The table below lists the effective electron mass and minimum direct gap of 12 crystals that contain titanium, as calculated with LAK in VASP. All structures had first been relaxed with PBEsol, and the calculations were then done on them.

| crystal | electron mass (mₑ) | minimum direct gap (eV) |
|---|---|---|
| TiWO5 (Pmc2_1) | 1.0 | 2.8 |
| BaSrTi2O6 (Fm-3m) | 0.6 | 2.5 |
| SrTiIn2O6 (R32) | 1.3 | 2.3 |
| TiSiC2 (P-4m2) | 0.5 | 1.1 |
| TiO2 (Pbca) | 1.6 | 2.9 |
| TiSiO4 (Cmmm) | 0.9 | 1.7 |
| Sr2TiPbO6 (P4mm) | 0.4 | 2.0 |
| Sr2TiPbO6 (I4/m) | 0.4 | 2.3 |
| Ba2TiSnO6 (Pmm2) | 1.7 | 3.3 |
| Sr2HfTiO6 (Pmm2) | 1.8 | 3.4 |
| HfTiSe4 (Pc) | 0.9 | 0.9 |
| ZrTiO4 (R-3m) | 1.1 | 2.4 |

Of all the crystals listed, Sr2HfTiO6 has the largest minimum direct gap (3.4 eV) and HfTiSe4 the smallest (0.9 eV). On the whole, the effective electron mass is larger where the minimum direct gap is larger, though the tendency is not without exceptions. Compare Sr2TiPbO6 (I4/m) with HfTiSe4. The minimum direct gap of Sr2TiPbO6 (I4/m) is 2.3 eV, that of HfTiSe4 0.9 eV, and yet the effective electron mass of Sr2TiPbO6 (I4/m) (0.4 mₑ) is smaller than that of HfTiSe4 (0.9 mₑ).